For 7 crystals of three elements, refractive indices at 589 nm with excitons were calculated with VASP 6.6.1 at the HSE06+BSE level, and the results are collected below. The crystal structures used here had been relaxed beforehand with r2SCAN. As for the mean atomic mass, it is given by the formula rather than computed.

| crystal | structure | refractive index at 589 nm, with excitons | mean atomic mass (u) |
|---|---|---|---|
| MgZn2S3 | Cmc2_1 | 2.4 | 41.9 |
| HfGeO4 | Cmmm | 2.1 | 52.5 |
| Mg3Zn2O5 | Immm | 1.9 | 28.4 |
| RbTaO3 | cubic perovskite | 2.5 | 62.9 |
| TaAgO3 | cubic perovskite | 2.5 | 67.4 |
| GaInO3 | R32 | 2.1 | 46.5 |
| MgSiO3 | Cmcm | 1.8 | 20.1 |

Crystals with a higher refractive index at 589 nm with excitons mostly have a higher mean atomic mass as well, though not in every case. The trend does not hold for MgZn2S3 and HfGeO4. Although MgZn2S3 has the higher refractive index at 589 nm with excitons (2.4 against 2.1), its mean atomic mass is lower: 41.9 u against 52.5 u. Averaged over the 3 crystals that contain magnesium, the refractive index at 589 nm with excitons is 2.0, compared with 2.3 for all others.